This table gives the volume per atom and density for 12 crystals of two elements. The values come from calculations with PBE, done in VASP. The mean atomic mass follows directly from the formula. No calculation is needed for it.

```
crystal             volume per atom (Å³)  mean atomic mass (u)  density (g/cm³)
Na2B5 (P4/mmm)                      22.8                 14.29              1.0
GaAs (NiAs type)                    19.8                 72.32              6.1
HfAu (P4/nmm)                       19.6                187.73             15.9
ZrS (P1)                            19.0                 61.64              5.4
MgAu (CsCl type)                    18.0                110.64             10.2
InH (zinc blende)                   17.7                 57.91              5.4
Zn3As (Cu3Au type)                  16.7                 67.77              6.7
BeAl2 (P6/mmm)                      14.4                 20.99              2.4
Co3Bi (Fm-3m)                       14.3                 96.44             11.2
Ru5Mo (P-62m)                       14.1                100.22             11.8
B3As (P4/mmm)                        9.7                 26.84              4.6
CuH2 (P4/mbm)                        9.5                 21.85              3.8
```

The density is highest for HfAu, with 15.9 g/cm³. It is lowest for Na2B5, with 1.0 g/cm³. In most cases, a higher density goes with a higher mean atomic mass. Compare Zn3As with GaAs. The density is higher for Zn3As (6.7 g/cm³) than for GaAs (6.1 g/cm³). Still, the mean atomic mass of Zn3As is lower, at 67.77 u against 72.32 u. Density is mean atomic mass divided by volume per atom. The atoms of GaAs are heavier than those of Zn3As. But the volume per atom is 19.8 Å³ against 16.7 Å³. This is why GaAs is less dense.